## Mean nearest-neighbour distance and Young's modulus of crystals that contain fluorine

This table brings together 13 crystals that contain fluorine and their mean nearest-neighbour distance and Young's modulus. The numbers come from PET-MAD-S 1.6 calculations run in UPET.

| crystal | structure | mean nearest-neighbour distance (Å) | Young's modulus (GPa) |
|---|---|---|---|
| Cs2BrF | P4/mmm | 3.43 | 18.94 |
| Cs3RbF4 | Pm-3m | 2.97 | 30.94 |
| K9Te3H2F | P-3m1 | 2.85 | 31.45 |
| ScZn2S3F | P-6m2 | 2.41 | 37.85 |
| Ba2HI2F | P-4m2 | 3.00 | 39.52 |
| Cs2CdHgF6 | Fm-3m | 2.43 | 54.80 |
| LiGaF4 | P-43m | 1.79 | 57.00 |
| AlCuPt2F12 | P-1 | 1.88 | 61.66 |
| LuYCl2F4 | I4/mmm | 2.25 | 70.62 |
| Sr4H7F | P-43m | 2.52 | 75.36 |
| K3Mg2CdF9 | P-3m1 | 2.17 | 96.60 |
| Sc2InF9 | Cmmm | 2.02 | 105.47 |
| LuCuPF | R3m | 2.27 | 139.20 |

Looking down the mean nearest-neighbour distance column, the largest value belongs to Cs2BrF (3.43 Å) and the smallest to LiGaF4 (1.79 Å). As a rule of thumb, the Young's modulus tends to be lower where the mean nearest-neighbour distance is larger. There are exceptions. Not all crystals follow this pattern. The mean nearest-neighbour distance is larger for LuCuPF (2.27 Å) than for LiGaF4 (1.79 Å), whereas the Young's modulus of LuCuPF (139.20 GPa) is higher than that of LiGaF4 (57.00 GPa). The mean nearest-neighbour distance of LuYCl2F4, 2.25 Å, is very close to that of LuCuPF, 2.27 Å. Their Young's modulus is not: 70.62 GPa for LuYCl2F4 and 139.20 GPa for LuCuPF.

These results do not show whether each crystal can be made. Some of them exist only on paper so far.